The table below lists the shear modulus, maximum zone-centre phonon frequency without LO shift and elastic constant C13 of 11 crystals of two elements, calculated with LDA in SIESTA 5.4.2. The mean atomic mass follows from the formula alone and is not computed.

| crystal | structure | shear modulus (GPa) | max. phonon at Γ, no LO shift (cm⁻¹) | C13 (GPa) | mean atomic mass (u) |
|---|---|---|---|---|---|
| TaN | NiAs type | 243.71 | 694.0 | 201.2 | 97 |
| TaAl3 | I4/mmm | 116.48 | 371.8 | 60.1 | 65 |
| BN | R3m | 102.71 | 1418.0 | −3.0 | 12 |
| RuO2 | rutile | 89.29 | 751.3 | 238.4 | 44 |
| SiGe | P-3m1 | 55.44 | 491.4 | 30.8 | 50 |
| Si5Sn | P3m1 | 45.81 | 491.8 | 40.9 | 43 |
| Ge3Pb | P-4m2 | 28.97 | 248.3 | 41.1 | 106 |
| HfTe2 | CdI2 type | 27.64 | 187.7 | 18.1 | 145 |
| In2S3 | R-3m | 26.60 | 290.9 | 24.8 | 65 |
| Al5Co | R-3c | 24.74 | 423.9 | 92.7 | 32 |
| InSe | R3m | 17.89 | 233.7 | 22.6 | 97 |

The shear modulus ranges from 17.89 GPa for InSe to 243.71 GPa for TaN. As a rule, though not without exception, a crystal with a higher shear modulus also has a higher maximum zone-centre phonon frequency without LO shift. An exception: TaAl3 has a higher shear modulus than Si5Sn (116.48 GPa and 45.81 GPa), but the maximum zone-centre phonon frequency without LO shift of TaAl3, 371.8 cm⁻¹, is lower than that of Si5Sn, 491.8 cm⁻¹. The tendency fails for Ge3Pb and Al5Co too. Although the shear modulus of Ge3Pb, 28.97 GPa, is higher than that of Al5Co, 24.74 GPa, the maximum zone-centre phonon frequency without LO shift of Ge3Pb, 248.3 cm⁻¹, is lower than that of Al5Co, 423.9 cm⁻¹.